This table holds calculated values for 8 crystals of space group Fm-3m. It gives their lattice parameter a and density of states near the Fermi level. optB88-vdW in SIESTA was used.

| crystal | a (Å) | DOS within 0.2 eV of the Fermi level (states/eV per atom) |
|---|---|---|
| CsLaTa2O6 | 8.19 | 0.310 |
| Ba2TiMoO6 | 8.08 | 0.355 |
| KLaTa2O6 | 8.08 | 0.300 |
| NaLaTa2O6 | 8.04 | 0.297 |
| TiMoPb2O6 | 7.99 | 0.404 |
| Ca2TiMoO6 | 7.82 | 0.333 |
| Ir7W | 7.78 | 0.697 |
| Cu7W | 7.38 | 1.040 |

Crystals with a larger lattice parameter a mostly have a lower density of states near the Fermi level. One exception is CsLaTa2O6. It has a larger lattice parameter a than NaLaTa2O6 (8.19 Å against 8.04 Å), but a higher density of states near the Fermi level (0.310 states/eV per atom against 0.297 states/eV per atom). Mean density of states near the Fermi level of the 3 crystals that contain lanthanum: 0.302 states/eV per atom. Mean density of states near the Fermi level of the others: 0.566 states/eV per atom. The density of states near the Fermi level is highest for Cu7W (1.040 states/eV per atom) and lowest for NaLaTa2O6 (0.297 states/eV per atom).